Below are the formation energy, lattice parameter a and density of 10 crystals of space group I-42d that contain tellurium, as calculated using PET-OMat-S in UPET.

```
crystal,formation energy (eV/atom),a (Å),density (g/cm³)
Mg2TeSe,-1.0570,6.26,3.472
LiAlTe2,-0.7280,6.40,3.915
KGaTe2,-0.6785,7.91,3.962
MgCdTe2,-0.6717,6.56,4.594
MgZnTe2,-0.6687,6.37,4.470
LiInTe2,-0.6485,6.55,4.584
LiGaTe2,-0.6397,6.40,4.476
AlAuTe2,-0.2992,6.33,6.439
MnCdTe2,-0.2932,6.48,5.163
InCuTe2,-0.2816,6.29,5.774
```

KGaTe2 shows the largest lattice parameter a in the table, at 7.91 Å, whilst Mg2TeSe shows the smallest, at 6.26 Å. Comparing formation energy with lattice parameter a across the table shows no obvious pattern.